### Crystals of space group F-43m that contain oxygen: band gap, lattice parameter a and maximum atomic spin moment

Below are the band gap, lattice parameter a and maximum atomic spin moment of 8 crystals of space group F-43m that contain oxygen. Each value was computed with PBEsol in the unnamed plane-wave code.

```
crystal     band gap (eV)  a (Å)  max. spin moment of an atom (μB)
LiEuHfWO6             0.0  7.969                              6.72
KEuHfWO6              0.0  8.022                              6.73
EuHfAgWO6             0.0  7.990                              6.71
KEuHfNbO6             0.0  8.086                              6.73
BaCaInRuO6            0.3  8.076                              1.63
NaEuHfWO6             0.0  7.985                              6.72
TiNi4GeO8             0.5  8.233                              1.51
KEuHfMoO6             0.0  8.009                              6.68
```

The lattice parameter a ranges from 7.969 Å for LiEuHfWO6 to 8.233 Å for TiNi4GeO8. As a rule, a larger band gap goes with a larger lattice parameter a, though not in every case. BaCaInRuO6 and KEuHfNbO6 run against this tendency. Although the band gap of BaCaInRuO6 is larger, 0.3 eV as against 0.0 eV, its lattice parameter a (8.076 Å) is smaller than that of KEuHfNbO6 (8.086 Å). In the series LiEuHfWO6 7.969 Å, NaEuHfWO6 7.985 Å, KEuHfWO6 8.022 Å, one element is replaced at each step by the next element down its group, and the lattice parameter a increases every time.